Results for crystals that contain scandium: band gaps

Calculations were carried out with FLEUR at the PBE level for 10 crystals that contain scandium. The band gaps obtained are listed below. The mean atomic mass is not a result of the calculations but follows directly from the chemical formula.

| crystal | structure | band gap (eV) | mean atomic mass (u) |
|---|---|---|---|
| Sc3S2N | Immm | 0.00 | 35 |
| Sc6BiSb | P-6m2 | 0.00 | 75 |
| Sc8AlInN10 | P-1 | 0.53 | 32 |
| ScInN2 | P-1 | 1.23 | 47 |
| Sc3Ga2N5 | R-3m | 0.58 | 34 |
| ScAl2InN4 | P-42m | 2.23 | 34 |
| Y3ScAu4 | Im-3m | 0.00 | 137 |
| YScAlN3 | Imm2 | 0.60 | 34 |
| Y3Mg4Sc | Im-3m | 0.00 | 51 |
| ScTaFe3Pt3 | P-4m2 | 0.00 | 122 |

A tendency is observed for the band gap to be smaller where the mean atomic mass is higher. Not every pair fits. For ScInN2 the mean atomic mass is 47 u and the band gap is 1.23 eV. For Sc8AlInN10 they are 32 u and 0.53 eV. The band gap of ScInN2 is larger, although its mean atomic mass is higher. A mean band gap of 1.33 eV is obtained for the 3 crystals that contain indium, compared with 0.17 eV for the rest.